**Crystals of space group C2/m: volume per atom and minimum direct gap**

Here we collect the volume per atom and minimum direct gap of 19 crystals of space group C2/m. The values come from calculations with rev-vdW-DF2, run in VASP 6.6.1.

```
crystal,volume per atom (Å³),minimum direct gap (eV)
TeSe2,31.951,0.825
MnPO3,11.910,2.182
Zr2TiS6,21.236,0.418
SnPbI4,41.893,1.881
AlSe,25.744,2.131
BiBr3,35.562,2.608
Sn3SeS2,25.060,0.199
Sn3Se2S4,24.161,0.924
GaAgBr2Cl2,24.603,1.306
SnPbBr4,34.899,2.123
FeTe2C2N2,18.294,0.764
NiPS3,18.100,0.622
Sb2Se3,27.172,0.176
V2PbO6,14.230,2.068
Mo2SeS3,18.551,1.413
PdGeO3,12.517,0.853
InCuCl4,22.961,0.504
GaB3N4,10.041,1.841
P2TeSeS,23.350,0.558
```

The volume per atom and the minimum direct gap show no clear relation in this table. Among these crystals, 3 contain oxygen. Their mean volume per atom is 12.886 Å³. For the rest it is 25.224 Å³.